## Calculated band gap, formation energy and effective electron mass for crystals that contain chlorine

For 12 crystals that contain chlorine, band gap, formation energy and effective electron mass were calculated with PBE in GPAW 26.7.0 and are given in the table.

```
crystal      structure  band gap (eV)  formation energy (eV/atom)  electron mass (mₑ)
Cs3RbCl4          Cmmm          4.942                     -1.9573               0.370
ZnTl2Cl4          P2_1          3.921                     -1.1402               0.854
Na2InBr2Cl        P3m1          2.885                     -1.3874               0.840
Li5AuCl6            R3          2.693                     -1.5456               0.596
Cs3Ag2Cl5       P4/mmm          2.369                     -1.1931               0.477
RbK3Cd4Cl12      Im-3m          1.780                     -1.4654               0.249
Cs2SnICl5         I4mm          1.685                     -1.4863               0.554
Mg2AsCl           P3m1          1.276                     -1.0314               0.189
Ag2SnCl6        P4/mnc          1.234                     -0.7390               0.447
Na2NiCl4          Pbam          1.170                     -1.3095               2.478
YBe2N2Cl         P-6m2          1.098                     -0.9479               1.061
GaHgS2Cl          P2/m          0.575                     -0.3584               0.245
```

At the top of the range in band gap stood Cs3RbCl4 with 4.942 eV, and at the bottom GaHgS2Cl with 0.575 eV. On the whole, a larger band gap went with a lower formation energy in this table. The comparison of ZnTl2Cl4 with Cs2SnICl5 ran the other way. With 3.921 eV against 1.685 eV, ZnTl2Cl4 had the larger band gap, yet its formation energy of -1.1402 eV/atom was higher than the -1.4863 eV/atom of Cs2SnICl5. Crystals that contain caesium, 3 in all, averaged 2.999 eV in band gap, against 1.848 eV for the remaining ones.